# Calculated volume per atom, density and Fermi velocity across crystals of space group Pmm2

The values of volume per atom, density and Fermi velocity in the table come from LDA calculations in VASP 6.6.1 on 14 crystals of space group Pmm2.

```
crystal  volume per atom (Å³)  density (g/cm³)  mean Fermi velocity (×10⁵ m/s)
RbTiSeS                 29.71             3.41                             1.4
La2ScHf                 26.12             7.97                             2.1
La2ScTi                 24.85             6.19                             1.7
La2ScTa                 24.40             8.57                             2.6
In3Au                   21.73            10.35                            12.5
AgPtMo2                 15.00            13.70                             3.9
Ta2SiC                  14.01            11.91                             3.3
CuPtMo2                 14.00            13.36                             3.8
NiPtMo2                 13.71            13.50                             3.4
PtRu3                   13.50            15.32                             4.1
Zn2PdRu                 13.36            10.51                             3.7
W2SiC                   12.77            13.25                             3.4
Cu3Au                   12.59            12.78                             8.6
Mn3Pd                   11.11            10.13                             2.3
```

A higher Fermi velocity tends to go with a higher density in this set. An exception is In3Au, whose Fermi velocity of 12.5 ×10⁵ m/s is higher than that of NiPtMo2 (3.4 ×10⁵ m/s), while its density, 10.35 g/cm³, is lower than that of NiPtMo2, 13.50 g/cm³. The Fermi velocity ranges from 1.4 ×10⁵ m/s for RbTiSeS to 12.5 ×10⁵ m/s for In3Au.